What follows is a table of density and mean nearest-neighbour distance for 15 crystals that contain germanium, computed with r2SCAN+rVV10 in VASP 6.6.1. The column for mean atomic mass doesn't depend on the calculations at all, only on the formula.

| crystal | structure | density (g/cm³) | mean atomic mass (u) | mean nearest-neighbour distance (Å) |
|---|---|---|---|---|
| GeC3 | P-6m2 | 3.43 | 27.17 | 1.689 |
| HfSiGeO6 | P2 | 3.86 | 41.69 | 1.693 |
| Ge3N4 | P6_3/m | 5.18 | 39.13 | 1.844 |
| SiGe3C2 | P3m1 | 4.88 | 45.00 | 1.977 |
| Si5Ge3Sn2C4 | R3m | 4.62 | 45.98 | 2.099 |
| SiGe2C | P-6m2 | 3.75 | 46.34 | 2.110 |
| Si7Ge | P3m1 | 2.75 | 33.65 | 2.358 |
| Ti4Ni3PtGe4 | P-43m | 7.65 | 71.10 | 2.453 |
| Ge2SeS | Pmc2_1 | 4.77 | 64.07 | 2.456 |
| PtIrGe2 | Pmn2_1 | 13.96 | 133.14 | 2.467 |
| GeSnSeS | Pc | 5.18 | 75.59 | 2.509 |
| Ti3MoSi3Ge | Pmm2 | 5.60 | 49.55 | 2.559 |
| GeSnPb2 | P-4m2 | 7.21 | 151.44 | 2.802 |
| Ge2Bi2Se5 | P-3m1 | 6.82 | 106.45 | 2.827 |
| ScGeBiTe4 | R3m | 6.47 | 119.57 | 2.950 |

The highest density in the table belongs to PtIrGe2 at 13.96 g/cm³, and the lowest to Si7Ge at 2.75 g/cm³. Crystals with a higher density mostly have a higher mean atomic mass as well, though not in every case.

Against the tendency, Ge3N4 and SiGe2C stand the other way round in mean atomic mass: Ge3N4 has the higher density (5.18 g/cm³ vs. 3.75 g/cm³), but a mean atomic mass of 39.13 u, which is lower than 46.34 u. With 20.541 Å³ per atom against 12.534 Å³, the atoms of SiGe2C are spread out more than those of Ge3N4. That explains why SiGe2C is the less dense crystal even though its atoms are heavier. The same thing happens with Ti4Ni3PtGe4 and ScGeBiTe4. Although Ti4Ni3PtGe4 has a higher density (7.65 g/cm³ vs. 6.47 g/cm³), its mean atomic mass is lower, with 71.10 u for Ti4Ni3PtGe4 against 119.57 u for ScGeBiTe4. Although its atoms are heavier, ScGeBiTe4 is less dense than Ti4Ni3PtGe4, because they take up more room: 30.674 Å³ per atom against 15.442 Å³. Density is mean atomic mass over volume per atom, so the extra space outweighs the extra mass. If you take the 6 crystals that contain silicon, their density averages 4.24 g/cm³, while the rest come to 6.74 g/cm³.